# Density of states near the Fermi level, substitution energy, change in volume per atom and distance to the site's neighbours of point defects in crystals that contain niobium

Below are 11 point defects in crystals that contain niobium with their density of states near the Fermi level, substitution energy, change in volume per atom and distance to the site's neighbours, each calculated with PBE using the unnamed code.

| crystal | crystal structure | defect | DOS within 0.4 eV of the Fermi level (states/eV per atom) | substitution energy (eV) | change in volume (%) | mean distance to neighbours (Å) |
|---|---|---|---|---|---|---|
| Ta2NbC3 | P-3m1 | W-doped, cell of 24 atoms | 0.33 | 1.6 | -0.678 | 2.2232 |
| Ti2NbAlC2 | P3m1 | Mo-doped, cell of 48 atoms | 0.33 | 0.9 | -0.445 | 2.2290 |
| Ti3NbSi2Ge2 | Pm | Cu-doped, cell of 32 atoms | 0.63 | 0.8 | -0.873 | 2.7958 |
| Ta2NbGe6 | C222 | V-doped, cell of 36 atoms | 0.37 | 0.3 | -0.720 | 2.7689 |
| Nb5C2N3 | Cm | Hf-doped, cell of 30 atoms | 0.49 | 0.2 | 0.780 | 2.2891 |
| NbCrN | P4/nmm | Mo-doped, cell of 24 atoms | 0.39 | 0.1 | 1.463 | 2.1309 |
| Hf5NbCN5 | P3m1 | Zr-doped, cell of 36 atoms | 0.30 | 0.0 | 0.179 | 2.3073 |
| NbSiC2 | P3m1 | Sc-doped, cell of 32 atoms | 0.33 | 0.0 | 0.623 | 2.1491 |
| TiNbGe4 | Amm2 | Hf-doped, cell of 30 atoms | 0.50 | -0.1 | 1.102 | 2.8461 |
| HfNbW2C3 | R3m | Ti-doped, cell of 28 atoms | 0.30 | -0.1 | -0.332 | 2.1570 |
| NbVN2 | Pmm2 | Ta-doped, cell of 32 atoms | 0.18 | -0.2 | 1.522 | 2.1723 |

The change in volume per atom tends to be smaller where the substitution energy is higher. Compare Mo-doped NbCrN and Ti-doped HfNbW2C3: the substitution energy is 0.1 eV against -0.1 eV, the change in volume per atom 1.463 % against -0.332 %, so Mo-doped NbCrN combines a higher substitution energy with a change in volume per atom that is larger. The substitution energy is highest for W-doped Ta2NbC3 (1.6 eV) and lowest for Ta-doped NbVN2 (-0.2 eV). The pure elements serve as the reservoir for exchanged atoms, and every defect is neutral.